**Calculated lattice parameter a and density of crystals of the CdI2 type**

Using PET-OMat-S in UPET, we obtained the lattice parameter a and density of 8 crystals of the CdI2 type. The table shows them. The mean atomic mass follows directly from the composition. It is not computed.

| crystal | a (Å) | density (g/cm³) | mean atomic mass (u) |
|---|---|---|---|
| BaSi2 | 4.080 | 4.2 | 64 |
| CoGe2 | 3.063 | 7.6 | 68 |
| V2C | 2.889 | 5.8 | 38 |
| Ni2Pd | 2.635 | 9.9 | 75 |
| Fe2Pt | 2.713 | 12.6 | 102 |
| Co2Ag | 2.657 | 9.4 | 75 |
| Nb2Si | 3.325 | 6.6 | 71 |
| Al2Ru | 2.888 | 5.7 | 52 |

BaSi2 has the largest lattice parameter a, 4.080 Å. Ni2Pd has the smallest lattice parameter a, 2.635 Å. A trend links the two properties. When the lattice parameter a is larger, the density is usually lower. An exception is CoGe2. Its lattice parameter a of 3.063 Å is larger than the 2.888 Å of Al2Ru. Its density of 7.6 g/cm³ is higher than the 5.7 g/cm³ of Al2Ru.